We start with 16 films that contain silicon. Their electron affinity, ionisation energy and minimum direct gap were calculated with r2SCAN in GPAW, and the table shows the results. Before these calculations, the structures had been relaxed with another method, PBE.

```
crystal             crystal structure                    film  electron affinity (eV)  ionisation energy (eV)  minimum direct gap (eV)
HfSiSe(100)                    P4/nmm                   7.1 Å                   4.740                     5.0                    0.357
CdSiAs2(11-20)                      –  8 Å, As at the surface                   4.572                     5.1                    0.689
SiSe2(110)                      I-42d                   6.0 Å                   4.308                     6.4                    2.129
Cd2Si2BiAs3(11-20)                  –  8 Å, Bi at the surface                   4.217                     4.6                    0.567
SiO2(001)                    P4_12_12                  12.4 Å                   4.127                     8.4                    4.339
SiGe5(010)                       Imm2        18.2 Å, H-capped                   3.773                     4.5                    1.115
Mg3Si3Se2O7(001)                    –  7 Å, Se at the surface                   3.724                     5.2                    1.505
SiGe(110)                 zinc blende        21.8 Å, H-capped                   3.564                     4.6                    1.068
SiGe3Sn2(010)                      Cm         8.5 Å, H-capped                   3.546                     4.8                    1.465
CaAl2Si2(11-20)                 P-3m1                   8.3 Å                   3.453                     4.1                    1.058
Si3Sn(11-20)                      R3m         8.1 Å, H-capped                   3.445                     4.8                    1.385
SiGeSn2(110)                     C2/m         6.1 Å, H-capped                   3.435                     5.3                    1.997
Si2Sn(11-20)                    P-3m1         4.1 Å, H-capped                   3.023                     5.2                    2.225
SiGe3(11-20)                     P3m1         6.0 Å, H-capped                   3.020                     5.2                    2.519
SiGeSn(010)                        Cm         4.2 Å, H-capped                   3.011                     5.2                    2.218
SiC(110)                  zinc blende         7.7 Å, H-capped                   2.842                     5.3                    2.603
```

At one end of the range is SiO2(001), whose minimum direct gap is largest in the table at 4.339 eV, and at the other end is HfSiSe(100), whose minimum direct gap is smallest, at 0.357 eV. A larger minimum direct gap and a higher ionisation energy tend to go together in these crystals, even if not every crystal fits the pattern. One exception is worth pointing out: SiGe5(010) has a larger minimum direct gap than HfSiSe(100) (1.115 eV against 0.357 eV), but its ionisation energy is lower, 4.5 eV compared with 5.0 eV.